Using PBEsol as implemented in GPAW 26.7.0, we computed the volume per atom and density of 18 crystals that contain gallium, and the table shows them side by side. The mean atomic mass is not a calculated result. It follows directly from the chemical formula. Whether every crystal here can actually be made is a question these calculations cannot answer, and some are known only on paper.

| crystal | structure | volume per atom (Å³) | density (g/cm³) | mean atomic mass (u) |
|---|---|---|---|---|
| Ta3ZnGa | Cmmm | 16.18 | 13.9 | 136 |
| Ga4CdNiBi4 | C222 | 23.95 | 8.9 | 129 |
| GaAg | CsCl type | 16.86 | 8.7 | 89 |
| Li3Ga2Ag3 | P-6m2 | 15.56 | 6.5 | 60 |
| GaIn2BiSb2 | Imm2 | 33.39 | 6.2 | 125 |
| AlGa6InN8 | P-42m | 12.06 | 5.8 | 42 |
| GaInAg2Se4 | I-4 | 25.83 | 5.8 | 90 |
| Ga3SbTe3Se3 | Cm | 27.65 | 5.7 | 95 |
| Ga4SbAs3 | P3m1 | 24.38 | 5.3 | 78 |
| AlGa2InSbAs3 | Cm | 25.57 | 5.1 | 78 |
| ScZnGaC2 | P-4m2 | 13.69 | 5.0 | 41 |
| Li4GaIn2As | C2/m | 17.23 | 4.8 | 50 |
| Cs2GaCuCl6 | Fm-3m | 24.15 | 4.2 | 61 |
| Al5Ga2As7 | C2 | 22.98 | 4.1 | 57 |
| Ca2GaSn | Amm2 | 27.61 | 4.0 | 67 |
| LiGaTeS | R3m | 24.82 | 4.0 | 59 |
| Li2AlGaSe4 | Pc | 23.19 | 3.8 | 53 |
| Rb2KGaF6 | Fm-3m | 17.14 | 3.8 | 39 |

Sorting the table by density reveals a broad trend: crystals with a higher density mostly have a higher mean atomic mass too. The rule does not hold for every pair. AlGa6InN8 has a higher density than Ca2GaSn (5.8 g/cm³ against 4.0 g/cm³), yet a lower mean atomic mass (42 u against 67 u). Although its atoms are heavier, Ca2GaSn is less dense than AlGa6InN8. Its volume per atom of 27.61 Å³, against 12.06 Å³ for AlGa6InN8, accounts for this fully, since density is mean atomic mass over volume per atom. A close match in density does not guarantee one in mean atomic mass. AlGa6InN8 (5.8 g/cm³) and Ga3SbTe3Se3 (5.7 g/cm³) show this, with mean atomic masses of 42 u and 95 u.